### Films with (11-20) faces: ionisation energy, electron affinity and minimum direct gap

The values in the following table are the ionisation energy, electron affinity and minimum direct gap of 12 films with (11-20) faces. I obtained them from PBE calculations carried out in VASP 6.6.1.

| crystal | crystal structure | film | ionisation energy (eV) | electron affinity (eV) | minimum direct gap (eV) |
|---|---|---|---|---|---|
| RbKGeF6(11-20) | P3m1 | 5.9 Å | 7.5 | 2.037 | 5.46 |
| CsRbI2(11-20) | R-3m | 8.1 Å | 5.0 | 1.830 | 3.18 |
| Zn2SeS(11-20) | R3m | 3.9 Å | 6.0 | 3.358 | 2.62 |
| Cs2GaAgCl6(11-20) | P-3m1 | 7.4 Å | 5.6 | 3.073 | 2.55 |
| Zn3CdS4(11-20) | P3m1 | 5.9 Å | 6.1 | 3.786 | 2.36 |
| Al2AsP(11-20) | P3m1 | 11.9 Å | 5.5 | 3.870 | 1.69 |
| Ga5AsP4(11-20) | R3m | 7.9 Å | 5.3 | 4.038 | 1.67 |
| Pb2SeS(11-20) | P3m1 | 10.1 Å | 4.5 | 2.969 | 1.52 |
| Ga2SbAs(11-20) | P3m1 | 4.2 Å | 5.2 | 3.729 | 1.51 |
| Si2Sn(11-20) | P-3m1 | 8.3 Å, H-capped | 4.7 | 3.485 | 1.25 |
| Ge(11-20) | P6_3/mmc | 10.0 Å, H-capped | 4.5 | 3.511 | 1.06 |
| AlGaPN(11-20) | R3m | 7.0 Å | 4.8 | 4.088 | 0.74 |

- The minimum direct gap ranges from 0.74 eV for AlGaPN(11-20) to 5.46 eV for RbKGeF6(11-20).
- A higher ionisation energy mostly goes with a larger minimum direct gap in this table.
- Zn3CdS4(11-20) has a higher ionisation energy than CsRbI2(11-20) (6.1 eV against 5.0 eV), yet its minimum direct gap is smaller: 2.36 eV against 3.18 eV.
- Another case that does not fit is AlGaPN(11-20) compared with Pb2SeS(11-20). With 4.8 eV against 4.5 eV, AlGaPN(11-20) has the higher ionisation energy, and still its minimum direct gap of 0.74 eV is smaller than the 1.52 eV I obtain for Pb2SeS(11-20).